**Table of distance to the site's neighbours, density of states near the Fermi level and substitution energy for strontium-doped crystals**

This table holds calculated distance to the site's neighbours, density of states near the Fermi level and substitution energy for 7 strontium-doped crystals. The method is r2SCAN, and the program is VASP.

| crystal | crystal structure | defect | mean distance to neighbours (Å) | DOS within 0.4 eV of the Fermi level (states/eV per atom) | substitution energy (eV) |
|---|---|---|---|---|---|
| CaSi2 | R-3m | Sr-doped, cell of 24 atoms | 3.1349 | 0.15 | 0.1 |
| ThSc3As4 | Pm-3m | Sr-doped, cell of 32 atoms | 2.8601 | 0.20 | 0.9 |
| BaMg2 | P6_3/mmc | Sr-doped, cell of 36 atoms | 3.8815 | 0.76 | 0.0 |
| LaRu2P2 | I4/mmm | Sr-doped, cell of 25 atoms | 3.3471 | 0.45 | 0.7 |
| LaIrSi3 | I4mm | Sr-doped, cell of 25 atoms | 3.2812 | 0.28 | 1.1 |
| BaFe2AsP | I4mm | Sr-doped, cell of 25 atoms | 3.6285 | 0.64 | 0.2 |
| CaPd2Ge2 | I4/mmm | Sr-doped, cell of 25 atoms | 3.3357 | 0.50 | 0.0 |

- Crystals with a larger distance to the site's neighbours mostly have a higher density of states near the Fermi level too.
- Sr-doped ThSc3As4 and Sr-doped CaSi2 are one counterexample. The distance to the site's neighbours of Sr-doped CaSi2 (3.1349 Å) is larger than that of Sr-doped ThSc3As4 (2.8601 Å), but the density of states near the Fermi level of Sr-doped CaSi2 (0.15 states/eV per atom) is lower than that of Sr-doped ThSc3As4 (0.20 states/eV per atom).
- The distance to the site's neighbours ranges from 2.8601 Å for Sr-doped ThSc3As4 up to 3.8815 Å for Sr-doped BaMg2.

Defect energies refer to neutral defects, with atoms exchanged against the pure elements.